## Results for crystals of three elements: mean nearest-neighbour distance, density and formation energy

I ran PBEsol calculations in VASP 6.6.1 for 12 crystals of three elements, and the table gives the resulting mean nearest-neighbour distance, density and formation energy. For clarity, the mean atomic mass is derived from the formula and is not a calculated result.

```
crystal                    mean nearest-neighbour distance (Å)  density (g/cm³)  mean atomic mass (u)  formation energy (eV/atom)
SiGe2Sb4 (P2_1/m)                                         2.67             4.91                 94.34                       0.308
BaLi4La (F-43m)                                           3.28             2.94                 50.67                       0.118
Al2PBr (P4/mmm)                                           2.85             3.86                 41.21                       0.067
In5Bi2P3 (I-4m2)                                          2.64             6.02                108.50                      -0.029
CuAuSn2 (Pnnm)                                            2.67            10.09                124.48                      -0.144
CoNi4Si10 (I4/m)                                          2.31             4.96                 38.30                      -0.502
TiTa3Si2 (Fmm2)                                           2.58            11.45                107.81                      -0.650
LaAl3Au (I4mm)                                            2.66             6.77                 83.37                      -0.673
NaPd2O3 (R-3m)                                            2.08             5.40                 47.30                      -0.841
KNa2Cl3 (Immm)                                            2.82             2.13                 31.90                      -1.863
ScPbO3 (cubic perovskite)                                 2.22             7.27                 60.03                      -2.013
ZrPbO4 (I4_1/amd)                                         2.07             7.32                 60.40                      -2.018
```

On the whole, the formation energy follows the mean nearest-neighbour distance: where the mean nearest-neighbour distance is larger, the formation energy is usually higher too. Compare KNa2Cl3 with In5Bi2P3. The mean nearest-neighbour distance is 2.82 Å for KNa2Cl3 and 2.64 Å for In5Bi2P3, so it is larger for KNa2Cl3, yet the formation energy of KNa2Cl3, -1.863 eV/atom, is lower than the -0.029 eV/atom of In5Bi2P3. Al2PBr and SiGe2Sb4 do not follow the tendency either. For Al2PBr the mean nearest-neighbour distance is larger (2.85 Å, as opposed to 2.67 Å for SiGe2Sb4), whereas its formation energy is lower, 0.067 eV/atom compared with 0.308 eV/atom. Of the crystals listed, BaLi4La has the largest mean nearest-neighbour distance, at 3.28 Å, while ZrPbO4 has the smallest, at 2.07 Å. For NaPd2O3 the mean nearest-neighbour distance is 2.08 Å, and for ZrPbO4 it is 2.07 Å, so the two are close. Their formation energies, however, are -0.841 eV/atom and -2.018 eV/atom.